Results for crystals of space group Pm that contain selenium: minimum direct gaps

The table lists the minimum direct gaps of 7 crystals of space group Pm that contain selenium, calculated with LDA in PySCF 2.15.1. These calculations start from structures relaxed with another method, rVV10. Mean atomic masses are taken from the formulas, while all other values are calculated.

```
crystal	minimum direct gap (eV)	mean atomic mass (u)
Zn3SnTeSe3	1.265	84.9
Ge4Se3S	0.990	69.9
Sn4Se3S	0.852	93.0
Ge4TeSeS2	0.741	70.2
Sn4TeSeS2	0.713	93.2
Ge3SnTeSe3	0.481	87.6
Pb4TeSeS2	0.410	137.4
```

As a tendency, minimum direct gap and mean atomic mass move in opposite directions across these crystals. Against this tendency, Zn3SnTeSe3 combines a larger minimum direct gap than Ge4Se3S (1.265 eV against 0.990 eV) with a mean atomic mass that is higher (84.9 u against 69.9 u). Replacing one element by the next in its group lowers the minimum direct gap at each step: Ge4TeSeS2 0.741 eV, Sn4TeSeS2 0.713 eV, Pb4TeSeS2 0.410 eV. Of all entries, Zn3SnTeSe3 has the largest minimum direct gap, 1.265 eV, and Pb4TeSeS2 the smallest, 0.410 eV.